**Calculated volume per atom, Fermi velocity and density of states near the Fermi level for crystals of two elements**

The table lists 14 crystals of two elements together with their volume per atom, Fermi velocity and density of states near the Fermi level, as calculated with rev-vdW-DF2 in VASP 6.6.1.

```
crystal,structure,volume per atom (Å³),mean Fermi velocity (×10⁵ m/s),DOS within 0.2 eV of the Fermi level (states/eV per atom)
HS,wurtzite,13.21,6.112,0.474
HgF,zinc blende,22.17,5.793,0.422
FePt3,Cu3Au type,14.68,3.036,1.200
CuN2,fluorite,9.06,6.507,0.331
FePt,CsCl type,13.98,3.048,1.390
TiCd,P4/nmm,18.64,3.400,0.657
NiO,rock salt,8.95,3.458,0.870
SiTe2,CdI2 type,27.67,5.157,0.513
IrTe2,CdI2 type,24.62,5.708,0.597
InCu,P4/nmm,18.40,11.226,0.351
PbP,P-3m1,24.26,7.314,0.567
CaGe2,I4/mmm,24.25,5.718,0.506
CuSe,P4/nmm,18.88,4.433,0.698
WSe3,ReO3 type,29.87,5.743,0.713
```

Where the density of states near the Fermi level is higher, the Fermi velocity is usually lower. Compare PbP with HgF. The density of states near the Fermi level is higher for PbP (0.567 states/eV per atom against 0.422 states/eV per atom), but the Fermi velocity of PbP is higher (7.314 ×10⁵ m/s against 5.793 ×10⁵ m/s). The density of states near the Fermi level is highest for FePt and lowest for CuN2, with values of 1.390 states/eV per atom and 0.331 states/eV per atom.